## A table of electron affinity and ionisation energy for films with (11-20) faces

Below are the electron affinity and ionisation energy of 9 films with (11-20) faces. None of these numbers comes from experiment. They were all calculated in VASP at the PBE+rVV10L level. A note on structures. These were relaxed with PBEsol before the calculations here.

<table>
<tr><th>crystal</th><th>crystal structure</th><th>film</th><th>electron affinity (eV)</th><th>ionisation energy (eV)</th></tr>
<tr><td>BaLiBi(11-20)</td><td>P-6m2</td><td>9.7 Å</td><td>2.748</td><td>2.829</td></tr>
<tr><td>Pb2SeS(11-20)</td><td>P3m1</td><td>10.1 Å</td><td>2.977</td><td>4.397</td></tr>
<tr><td>ZrSiC2(11-20)</td><td>R3m</td><td>8.2 Å</td><td>3.009</td><td>3.766</td></tr>
<tr><td>SrMg4PbC2O2(11-20)</td><td>–</td><td>8 Å, Pb at the surface</td><td>3.402</td><td>3.930</td></tr>
<tr><td>Ge(11-20)</td><td>P6_3/mmc</td><td>10.0 Å, H-capped</td><td>3.444</td><td>4.479</td></tr>
<tr><td>SiC3(11-20)</td><td>R3m</td><td>5.6 Å</td><td>4.657</td><td>5.115</td></tr>
<tr><td>MgSnN2(11-20)</td><td>R3m</td><td>6.8 Å</td><td>4.680</td><td>5.100</td></tr>
<tr><td>BeGeAs2(11-20)</td><td>R3m</td><td>7.6 Å</td><td>4.742</td><td>4.965</td></tr>
<tr><td>InN(11-20)</td><td>wurtzite</td><td>7.1 Å</td><td>4.869</td><td>5.393</td></tr>
</table>

Now compare ionisation energy and electron affinity. Crystals with a higher ionisation energy mostly have a larger electron affinity as well. This is a tendency, not a strict rule. The trend does not hold for every pair. Compare SiC3(11-20) with BeGeAs2(11-20). The ionisation energy of SiC3(11-20) is 5.115 eV, that of BeGeAs2(11-20) is 4.965 eV. But the electron affinity of SiC3(11-20) is smaller, at 4.657 eV against 4.742 eV.